Table of density, maximum atomic spin moment and mean nearest-neighbour distance for crystals of space group F-43m

Calculated density, maximum atomic spin moment and mean nearest-neighbour distance for 9 crystals of space group F-43m. Method PBEsol, program VASP. Mean atomic mass is not a calculated result. It follows from the formula.

| crystal | density (g/cm³) | max. spin moment of an atom (μB) | mean atomic mass (u) | mean nearest-neighbour distance (Å) |
|---|---|---|---|---|
| MnGaAgPt | 11.9 | 3.7 | 106.9 | 2.68 |
| ZrHfFe4 | 10.0 | 1.7 | 82.2 | 2.57 |
| TbYNi4 | 9.1 | 5.8 | 80.4 | 2.63 |
| Mn2CoSi | 7.7 | 2.5 | 49.2 | 2.40 |
| Ta4FeS8 | 7.2 | 3.1 | 79.7 | 2.35 |
| ZnCdNi4O8 | 6.3 | 0.7 | 38.6 | 1.95 |
| NaNdMgHg | 6.2 | 3.3 | 98.0 | 3.24 |
| Co5C8 | 4.7 | 0.2 | 30.1 | 1.78 |
| CsRbMnF6 | 3.9 | 2.7 | 43.0 | 2.10 |

The largest maximum atomic spin moment belongs to TbYNi4 (5.8 μB) and the smallest to Co5C8 (0.2 μB). Where the maximum atomic spin moment is larger, the mean nearest-neighbour distance is mostly larger too. Exception: TbYNi4 has the larger maximum atomic spin moment (5.8 μB vs 3.3 μB for NaNdMgHg), but its mean nearest-neighbour distance is smaller (2.63 Å vs 3.24 Å).